## Results on band gap, volume per atom and density for crystals that contain caesium

Below are the band gap, volume per atom and density of 8 crystals that contain caesium. All values come from PBE calculations run in VASP 6.6.1.

```
crystal    structure  band gap (eV)  volume per atom (Å³)  density (g/cm³)
Cs2TlAuI6     P4/mmm           0.00                45.521             5.21
Cs2AgPdF6      Fm-3m           0.00                18.110             5.45
CsSnIBr2      P4/mmm           0.47                44.021             4.06
Cs2Se         P2_1/c           1.82                46.742             4.08
CsPbIBr2        Pmmm           2.43                46.224             4.50
CsCaIBr2      P4/mmm           4.12                41.720             3.66
Cs5RbBr6        P2/m           4.17                41.502             4.10
Cs2NaScF6     P4/mmm           4.90                18.500             4.02
```

The largest volume per atom in the table belongs to Cs2Se, at 46.742 Å³, and the smallest to Cs2AgPdF6, at 18.110 Å³. No clear connection between band gap and volume per atom appears in these results. Of the crystals listed, 4 contain iodine. Their mean volume per atom is 44.371 Å³, while the remaining ones average 31.213 Å³.